**Computed density, shortest interatomic distance and volume per atom across crystals of two elements**

The density, shortest interatomic distance and volume per atom of 6 crystals of two elements were computed in the unnamed code at the PBE level and are listed here. No calculation enters the mean atomic mass, which the formula alone fixes. PBE typically overestimates volumes slightly. The densities are therefore slightly too low.

<table>
<tr><th>crystal</th><th>density (g/cm³)</th><th>shortest distance (Å)</th><th>volume per atom (Å³)</th><th>mean atomic mass (u)</th></tr>
<tr><td>HfO2 (P2_1/c)</td><td>9.85</td><td>2.05</td><td>11.8</td><td>70.16</td></tr>
<tr><td>AlFe (CsCl type)</td><td>5.79</td><td>2.49</td><td>11.9</td><td>41.41</td></tr>
<tr><td>GaN (P4_2/mnm)</td><td>5.65</td><td>1.94</td><td>12.3</td><td>41.87</td></tr>
<tr><td>ZnO (Pm-3n)</td><td>4.48</td><td>2.00</td><td>15.1</td><td>40.69</td></tr>
<tr><td>CaS (rock salt)</td><td>2.57</td><td>2.86</td><td>23.3</td><td>36.07</td></tr>
<tr><td>Mg2Sn (Fm-3m)</td><td>3.51</td><td>2.95</td><td>26.4</td><td>55.77</td></tr>
</table>

In most pairs, the crystal with the larger volume per atom has the lower density. Compare Mg2Sn with CaS: the volume per atom is 26.4 Å³ against 23.3 Å³, while the density is 3.51 g/cm³ against 2.57 g/cm³, so Mg2Sn has the higher density despite the larger volume per atom.

A larger volume per atom would lower the density of Mg2Sn, but its atoms are heavier on average: 55.77 u for Mg2Sn, 36.07 u for CaS. As density is mean atomic mass over volume per atom, the mass wins and Mg2Sn is denser. The volume per atom ranges from 11.8 Å³ for HfO2 to 26.4 Å³ for Mg2Sn.